Table of elastic constant C44, elastic constant C33 and maximum zone-centre phonon frequency without LO shift, crystals of space group I4/mmm that contain nickel

Set: 11 crystals of space group I4/mmm that contain nickel. Quantities: elastic constant C44, elastic constant C33 and maximum zone-centre phonon frequency without LO shift. Source: MACE-MPA-0 calculations in MACE. The mean atomic mass is not a calculated result. It follows from the formula.

```
crystal     mean atomic mass (u)  C44 (GPa)  C33 (GPa)  max. phonon at Γ, no LO shift (cm⁻¹)
Ni3Ru4                        83     153.94     357.34                                 225.9
Co3Ni                         59     151.65     326.86                                 239.5
FeNi2Pd                       70     116.12     268.60                                 229.1
Fe2Ni3                        58     113.86     286.37                                 249.4
Fe2Ni3Pt2                     97     111.93     236.31                                 250.8
NbAl5Ni2                      43     110.45     279.56                                 371.1
NiCu2Ru                       72     106.50     226.20                                 247.5
Fe2NiPt                       91     106.09     274.67                                 223.6
Ni3Cu4                        61      97.75     209.59                                 255.9
Co2Ni3Si10                    38      85.30     237.87                                 359.8
NiAuSn                       125      13.22     151.86                                 162.4
```

The elastic constant C44 is highest for Ni3Ru4 and lowest for NiAuSn. The two values are 153.94 GPa and 13.22 GPa. A higher elastic constant C33 usually goes with a higher elastic constant C44 in this table. Compare Fe2NiPt and Fe2Ni3Pt2. Fe2NiPt has the higher elastic constant C33, 274.67 GPa against 236.31 GPa. Its elastic constant C44, 106.09 GPa, is still lower than the 111.93 GPa of Fe2Ni3Pt2. One more exception concerns NbAl5Ni2 and FeNi2Pd. The elastic constant C33 is 279.56 GPa for NbAl5Ni2 and 268.60 GPa for FeNi2Pd, so it is higher for NbAl5Ni2. The elastic constant C44 is 110.45 GPa for NbAl5Ni2 and 116.12 GPa for FeNi2Pd. So NbAl5Ni2 has the lower elastic constant C44 here as well.